The following table gives effective electron mass, density and band gap for 9 crystals that contain oxygen. These are calculated values, obtained with VASP at the PBEsol level.

```
crystal,structure,electron mass (mₑ),density (g/cm³),band gap (eV)
Sr2SO5,C2/m,0.5,3.9,3.04
KNaNb2O6,Pmm2,0.5,4.5,1.95
Rb4GeO4,P-1,0.4,4.2,2.63
Sr6HfO8,Fm-3m,0.5,5.4,3.64
CaBiAsO6,P312,0.4,5.9,1.62
Hf2N2O,Cm,1.2,11.5,1.81
Cs2H2SeSO8,Pc,0.9,3.6,3.94
Mg4Zn3O7,R3m,0.3,5.1,2.29
Hf3SnO8,P-4m2,0.4,9.8,2.61
```

A larger band gap tends to go with a lower density, although not in every case. This does not hold for every pair. Sr6HfO8 has the larger band gap (3.64 eV against 1.95 eV for KNaNb2O6), yet its density is higher: 5.4 g/cm³ against 4.5 g/cm³. At the top of the range for density is Hf2N2O, with 11.5 g/cm³. At the bottom is Cs2H2SeSO8, with 3.6 g/cm³.

Band gaps from PBEsol are typically lower than those measured.